### Work function, mean nearest-neighbour distance and surface energy for a set of films that contain hafnium

For 9 films that contain hafnium, the work function, mean nearest-neighbour distance and surface energy given here were calculated with PBEsol, using GPAW 26.7.0.

```
crystal,crystal structure,film,work function (eV),mean nearest-neighbour distance (Å),surface energy (J/m²)
HfSi(10-10),NiAs type,6.4 Å,4.50,2.643,1.515
HfTiC2(110),P4/mmm,8.9 Å,4.16,2.175,1.844
ZrHfSiGe(100),Pmn2_1,5.7 Å,3.82,2.574,1.880
Hf2TaC3(100),C2/m,6.8 Å,3.72,2.200,1.895
ZrHf(11-20),WC type,9.5 Å,3.20,3.008,1.924
Zr2Hf3C5(010),Immm,6.9 Å,3.97,2.266,1.939
HfCu(110),CsCl type,4.5 Å,3.99,2.609,1.950
HfTiSi2(100),Pmn2_1,7.4 Å,3.83,2.483,2.127
Hf2NiPtGe2(11-20),R3m,6.3 Å,4.31,2.472,2.236
```

No clear connection between the surface energy and the work function can be seen among these crystals. Although their surface energies are close (1.924 J/m² for ZrHf(11-20), 1.950 J/m² for HfCu(110)), the work functions of ZrHf(11-20) and HfCu(110) differ clearly: 3.20 eV against 3.99 eV. The surface energy is highest for Hf2NiPtGe2(11-20) and lowest for HfSi(10-10), with values of 2.236 J/m² and 1.515 J/m².